### Band gap and lattice parameter c of crystals of space group P6_3mc that contain carbon

Listed below are 8 crystals of space group P6_3mc that contain carbon with their band gap and lattice parameter c, as calculated with HSE06 in the unnamed code.

| crystal | band gap (eV) | c (Å) |
|---|---|---|
| TiTaAlC | 0.0 | 13.83 |
| ZrTaAlC | 0.0 | 14.27 |
| TaAlMoC | 0.0 | 13.51 |
| YInCO | 2.0 | 11.14 |
| YScCO | 2.2 | 11.30 |
| YAlCO | 2.2 | 10.41 |
| YGaCO | 2.5 | 10.47 |
| SiC | 2.9 | 15.08 |

Between the band gap and the lattice parameter c, the table revealed no consistent tendency. Taken separately, the 3 crystals that contain tantalum averaged 0.0 eV in band gap, while the others averaged 2.4 eV. In the series YAlCO 2.2 eV, YGaCO 2.5 eV, YInCO 2.0 eV, replacing one element by the next down the same group did not shift the band gap in a single direction.